**Computed lattice parameter a, density and minimum direct gap: crystals of space group R3m that contain phosphorus**

In the table, 12 crystals of space group R3m that contain phosphorus are given with their lattice parameter a, density and minimum direct gap, which were obtained from WC calculations in SIESTA. Unlike the other columns, the mean atomic mass follows directly from the formula.

```
crystal     mean atomic mass (u)  a (Å)  density (g/cm³)  minimum direct gap (eV)
AlIn6As3P4                    76   4.20            4.826                    0.237
GaInAsP                       73   4.11            4.912                    0.266
GaIn3P4                       67   4.11            4.550                    0.471
GaInP2                        62   4.02            4.424                    0.656
Ga2AsP                        61   3.95            4.666                    0.909
AlGa6As3P4                    57   3.94            4.356                    0.964
Li2ZnCdP2                     42   4.17            4.096                    0.981
AlIn3P4                       62   4.10            4.205                    1.014
B5Sb2P3                       39   3.43            4.532                    1.330
ZnGaPS                        50   3.83            4.129                    1.895
Al3InP4                       40   3.95            3.029                    1.963
ZnAlPSe                       51   3.94            3.863                    2.123
```

- A tendency can be seen for the minimum direct gap to be smaller in crystals whose lattice parameter a is larger.
- An exception is found for Li2ZnCdP2 and GaInP2: the lattice parameter a of Li2ZnCdP2 is larger (4.17 Å against 4.02 Å), yet its minimum direct gap is larger (0.981 eV against 0.656 eV).
- Likewise, AlIn3P4 is found to have a larger lattice parameter a than Ga2AsP (4.10 Å and 3.95 Å, respectively), yet a minimum direct gap that is larger (1.014 eV and 0.909 eV).
- Among the listed crystals, 6 contain indium. Their mean lattice parameter a is 4.08 Å, against 3.88 Å for the others.
- The largest lattice parameter a in the table is found for AlIn6As3P4 (4.20 Å), the smallest for B5Sb2P3 (3.43 Å).
- For AlGa6As3P4 and Al3InP4, almost equal values of lattice parameter a are found, 3.94 Å and 3.95 Å, while the minimum direct gap differs clearly: 0.964 eV against 1.963 eV.